The table lists the maximum shift of a host atom, defect formation energy and outward shift of the neighbours of 10 point defects in crystals that contain sulfur, calculated with PET-OMAD-S in UPET 0.3.1.

| crystal | crystal structure | defect | max. shift of a host atom (Å) | defect formation energy (eV) | mean outward shift of neighbours (Å) |
|---|---|---|---|---|---|
| SnPbSeS | R3m | S-on-Se antisite, cell of 28 atoms | 0.07 | -0.02 | -0.059 |
| Mg2Zn2SiGeS8 | C2/m | S vacancy (next to 1 Mg, 1 Si and 2 Zn), cell of 27 atoms | 1.77 | 1.28 | 0.671 |
| Mg2ZnS3 | Immm | Zn-on-S antisite (site 2 of 2), cell of 30 atoms | 0.22 | 4.37 | 0.187 |
| LiTi2S4 | spinel | S-on-Li antisite, cell of 28 atoms | 0.22 | 3.63 | 0.078 |
| HfWTe3S | – | Te-on-S antisite, sheet, cell of 36 atoms | 0.10 | 1.23 | 0.019 |
| SnPb2SeS2 | P3m1 | S-on-Pb antisite (next to 3 S and 3 Se), cell of 24 atoms | 0.27 | 2.12 | 0.044 |
| Cd4Te2SeS | R3m | S-on-Se antisite, cell of 32 atoms | 0.11 | -0.04 | -0.082 |
| PbS2 | I4/mcm | Pb vacancy, cell of 23 atoms | 0.23 | 0.50 | 0.041 |
| Pb4Te2SeS | C2/m | S-on-Se antisite, cell of 32 atoms | 0.07 | 0.02 | -0.064 |
| Zn3Hg2SeS4 | R3m | Zn-on-Hg antisite (next to 4 S), cell of 30 atoms | 0.19 | -1.35 | -0.171 |

The outward shift of the neighbours and the defect formation energy tend to rise together. The S vacancy in Mg2Zn2SiGeS8 and the S-on-Li antisite in LiTi2S4 go against this: the S vacancy in Mg2Zn2SiGeS8 has the larger outward shift of the neighbours (0.671 Å against 0.078 Å), yet its defect formation energy is lower (1.28 eV against 3.63 eV). The outward shift of the neighbours ranges from -0.171 Å for the Zn-on-Hg antisite in Zn3Hg2SeS4 to 0.671 Å for the S vacancy in Mg2Zn2SiGeS8. We treat the defects as neutral. Their energies refer to exchange of atoms with the pure elements.